Here we compare 12 crystals of space group P3m1. We calculate their elastic constant C13, volume per atom, maximum zone-centre phonon frequency without LO shift and elastic constant C12 with r2SCAN, using VASP.

\begin{tabular}{lrrrr}
\hline
crystal & C13 (GPa) & volume per atom (Å³) & max. phonon at Γ, no LO shift (cm⁻¹) & C12 (GPa) \\
\hline
YGaN2 & 104 & 14.8 & 645.63 & 87.28 \\
LaYO3 & 89 & 15.0 & 492.15 & 143.37 \\
GaBP2 & 36 & 15.8 & 713.24 & 49.57 \\
Ga3P2N & 51 & 17.2 & 588.20 & 67.57 \\
GaB2SbAs2 & 38 & 18.2 & 634.98 & 45.90 \\
Ga3SbAsP & 31 & 23.8 & 355.38 & 39.98 \\
Mg4TeS3 & 35 & 25.1 & 393.80 & 42.69 \\
Hg4TeSe2S & 34 & 30.2 & 240.88 & 41.92 \\
Cd4TeSe3 & 34 & 30.4 & 194.49 & 40.82 \\
CdHg2Te2S & 30 & 32.2 & 258.20 & 34.00 \\
MgCd2Te2Se & 29 & 32.4 & 295.85 & 32.74 \\
MgHg2Te2Se & 28 & 32.8 & 291.09 & 33.64 \\
\hline
\end{tabular}

On the whole, the crystals with the higher elastic constant C13 also have the higher elastic constant C12. Compare YGaN2 and LaYO3. The elastic constant C13 of YGaN2 is higher, 104 GPa against 89 GPa, but its elastic constant C12 is lower: 87.28 GPa against 143.37 GPa. Splitting the table, we find a mean elastic constant C12 of 37.63 GPa among the 6 crystals that contain tellurium and 72.28 GPa among the remaining ones. The elastic constant C12 is highest for LaYO3 and lowest for MgCd2Te2Se: 143.37 GPa against 32.74 GPa.